I computed band gaps for 6 crystals of space group Pmmm with PBE, using FLEUR. The results are in the table. I relaxed all crystal structures with r2SCAN before these calculations. The mean atomic mass column comes straight from the formula.

| crystal | mean atomic mass (u) | band gap (eV) |
|---|---|---|
| K3NaH4 | 18.0 | 2.85 |
| Rb3NaH4 | 35.4 | 2.38 |
| HfTi3O8 | 37.5 | 1.84 |
| Al6Cu5Rh | 48.5 | 0.00 |
| Cs3NaH4 | 53.2 | 1.68 |
| RhIr | 147.6 | 0.00 |

The band gap and the mean atomic mass tend to move in opposite directions here. One exception: Cs3NaH4 has a larger band gap than Al6Cu5Rh, 1.68 eV against 0.00 eV, but its mean atomic mass is higher, 53.2 u against 48.5 u. Averaged over the 3 crystals that contain sodium, the band gap is 2.30 eV. For the others it is 0.61 eV. Replacing one element by the next in its group lowers the band gap each time: K3NaH4 2.85 eV, Rb3NaH4 2.38 eV, Cs3NaH4 1.68 eV.